Here we compare maximum gap near the Fermi level and maximum atomic spin moment for 9 point defects in crystals that contain oxygen. The values come from calculations with PBEsol, run in CP2K 2026.2. The geometry was not relaxed here. That step used PBE beforehand.

| crystal | crystal structure | defect | max. gap near the Fermi level (eV) | max. spin moment of an atom (μB) |
|---|---|---|---|---|
| MnAl2O4 | spinel | Ga-doped, cell of 28 atoms | 1.9 | 4.8 |
| La2AlFeO6 | R-3 | Fe-on-La antisite, cell of 40 atoms | 0.5 | 4.2 |
| LaYNb2O8 | C2 | Nb vacancy (site 2 of 2), cell of 23 atoms | 2.9 | 1.1 |
| HfGeO4 | I4_1/a | Nb-doped, cell of 24 atoms | 2.8 | 1.0 |
| Al2O3 | Pnnm | 8.33% P | 0.8 | 0.9 |
| La2LuYO6 | Pm | N-doped, cell of 40 atoms | 2.6 | 0.8 |
| Lu2TaNbO8 | P2 | Ta-on-Lu antisite (site 1 of 2), cell of 24 atoms | 3.2 | 0.7 |
| ScBiO3 | R3c | Sn-doped, cell of 30 atoms | 2.3 | 0.5 |
| LiIO3 | P6_3 | I vacancy, cell of 29 atoms | 1.5 | 0.4 |

Compare maximum gap near the Fermi level with maximum atomic spin moment. No clear pattern emerges in this table. Group the crystals by whether they contain aluminium. There are 3 that do, with a mean maximum gap near the Fermi level of 1.1 eV. The others have a mean of 2.5 eV. The Ta-on-Lu antisite in Lu2TaNbO8 has the largest maximum gap near the Fermi level in the table, at 3.2 eV. The Fe-on-La antisite in La2AlFeO6 has the smallest maximum gap near the Fermi level, at 0.5 eV.